A table of mean nearest-neighbour distance, formation energy and density for crystals that contain scandium

We calculated the mean nearest-neighbour distance, formation energy and density of 10 crystals that contain scandium with PET-OMat-S, using UPET. The results are shown in the table below. The mean atomic mass is not a result of the calculations. It follows directly from the chemical formula.

```
crystal     structure  mean nearest-neighbour distance (Å)  formation energy (eV/atom)  density (g/cm³)  mean atomic mass (u)
Na2LiScCl6      Fm-3m                               2.6897                      −2.011            2.081                  31.1
Sc3GaN4            Pm                               2.0793                      −1.426            4.124                  32.6
ScAlN2           R-3m                               2.1262                      −1.545            4.154                  25.0
Sc2GaN3        Cmc2_1                               2.0226                      −1.307            4.302                  33.6
BaScInSi2        Cmmm                               2.7922                      −0.308            4.681                  70.7
Sc2GaInN4        P3m1                               2.0673                      −0.930            4.810                  41.3
ScZn3C2        P6/mmm                               2.3372                       0.700            5.869                  44.2
ScFePd           Imma                               2.6488                      −0.438            7.179                  69.1
Li2ScNbRh4       R-3m                               2.6219                      −0.528            7.961                  70.4
BaScIr6Si4     P6/mmm                               2.5683                      −0.672           11.836                 120.7
```

The mean atomic mass and the formation energy tend to go together here. In most cases, a crystal whose mean atomic mass is higher also has a formation energy that is higher, although there can be exceptions. BaScIr6Si4 does not follow this pattern. Its mean atomic mass of 120.7 u is higher than the 44.2 u of ScZn3C2, yet its formation energy, −0.672 eV/atom, is lower than that of ScZn3C2 (0.700 eV/atom). The 4 crystals that contain nitrogen have a mean formation energy of −1.302 eV/atom, while the rest have a mean of −0.543 eV/atom.